The density and band gap given here for 9 crystals of two elements are computed values. They come from r2SCAN0 calculations carried out with the unnamed code. Unlike the other columns, the mean atomic mass is not computed. It is fixed by the composition.

```
crystal             density (g/cm³)  band gap (eV)  mean atomic mass (u)
ZrSe2 (CdI2 type)              5.38            1.8                  83.1
ZnSe (zinc blende)             5.27            3.4                  72.2
CaSe (rock salt)               3.78            4.0                  59.5
NaI (CsCl type)                3.77            4.4                  74.9
NiO (rock salt)                6.83            4.9                  37.3
CsI (CsCl type)                4.41            5.9                 129.9
KI (rock salt)                 3.13            6.0                  83.0
KBr (rock salt)                2.75            6.7                  59.5
NaCl (rock salt)               2.22            7.8                  29.2
```

The density of NiO is the highest in this set, at 6.83 g/cm³. At the other end, NaCl has a density of 2.22 g/cm³. Band gap and density tend to move in opposite directions. Where the band gap is larger, the density is usually lower. NiO and ZnSe run against this trend. NiO has the larger band gap (4.9 eV against 3.4 eV). Yet its density is higher, at 6.83 g/cm³ against 5.27 g/cm³.